The table below lists the degree of spin polarisation near the Fermi level, maximum atomic spin moment and Fermi velocity of 10 crystals that contain chromium, which I calculated with r2SCAN in VASP.

| crystal | structure | degree of spin polarisation (%) | max. spin moment of an atom (μB) | mean Fermi velocity (×10⁵ m/s) |
|---|---|---|---|---|
| HfCrC2 | P4/mmm | 83.4 | 2.4 | 2.485 |
| TiCrN2 | P4/mmm | 16.6 | 2.7 | 6.002 |
| CrGe | P6_3/mmc | 51.7 | 2.7 | 2.809 |
| TaCrN2 | P-3m1 | 5.8 | 2.8 | 4.762 |
| HfCrN2 | P4/mmm | 38.2 | 3.0 | 6.151 |
| NbCrN2 | P4/mmm | 18.4 | 3.1 | 5.706 |
| CrAl3 | Cu3Au type | 1.2 | 3.1 | 6.880 |
| CrH2 | fluorite | 24.6 | 3.2 | 4.621 |
| CrSb | NiAs type | 74.9 | 3.4 | 4.491 |
| MnCrS2 | P4/mmm | 67.2 | 4.5 | 5.289 |

Of all entries, HfCrC2 comes out with the highest degree of spin polarisation near the Fermi level (83.4 %). The lowest degree of spin polarisation near the Fermi level is that of CrAl3, at 1.2 %. Sorting by Fermi velocity roughly reverses the order by degree of spin polarisation near the Fermi level, since higher Fermi velocities tend to come with lower degrees of spin polarisation near the Fermi level. HfCrN2 and TaCrN2 go against this. HfCrN2 has the higher Fermi velocity of the two, 6.151 ×10⁵ m/s compared with 4.762 ×10⁵ m/s, but its degree of spin polarisation near the Fermi level, 38.2 %, is higher than the 5.8 % of TaCrN2. Mean degree of spin polarisation near the Fermi level: 19.8 % for the 4 crystals that contain nitrogen, 50.5 % for the others.